Table of reflectance at 589 nm and formation energy for crystals that contain platinum

For 6 crystals that contain platinum, the reflectance at 589 nm and formation energy given here were calculated with PBEsol, using GPAW 26.7.0. The mean atomic mass follows from the formula, so it is not a calculated result.

| crystal | reflectance at 589 nm (%) | mean atomic mass (u) | formation energy (eV/atom) |
|---|---|---|---|
| Co2CuPtO4 (P2/m) | 44.8 | 55.06 | −0.873 |
| Ni6PtSn (P4/mmm) | 66.4 | 83.24 | −0.132 |
| Ni3Pt (Cu3Au type) | 68.4 | 92.79 | −0.058 |
| NbPt (CsCl type) | 69.4 | 143.99 | −0.273 |
| VPt8 (I4/mmm) | 72.8 | 179.06 | −0.279 |
| TaPt (CsCl type) | 81.7 | 188.01 | −0.284 |

Without exception, each crystal holds the same place in the order by reflectance at 589 nm as in the order by mean atomic mass. Among these crystals, TaPt has the highest reflectance at 589 nm, at 81.7 %, and Co2CuPtO4 the lowest, at 44.8 %.